Computed with MS2 (VASP): band gaps for 10 crystals of space group Pnma. Geometries come from an earlier relaxation with PBEsol. The mean atomic mass column is taken from the formula, not calculated.

```
crystal  mean atomic mass (u)  band gap (eV)
AlHO2                      15           6.42
CsPbCl3                    89           3.51
AlHS2                      23           3.48
AlHSe2                     46           2.68
Bi2Se3                    131           1.10
CrB                        31           0.00
PdSi                       67           0.00
WPO5                       42           0.00
NiGe                       66           0.00
FeB                        33           0.00
```

Here the band gap and the mean atomic mass look unrelated. For the 3 entries that contain hydrogen, the band gap averages 4.19 eV. The remaining ones average 0.66 eV. AlHO2 6.42 eV, AlHS2 3.48 eV, AlHSe2 2.68 eV: the band gap decreases at each step down the group. CsPbCl3 and AlHS2 have nearly the same band gap (3.51 eV, 3.48 eV) but clearly different mean atomic mass: 89 u vs 23 u.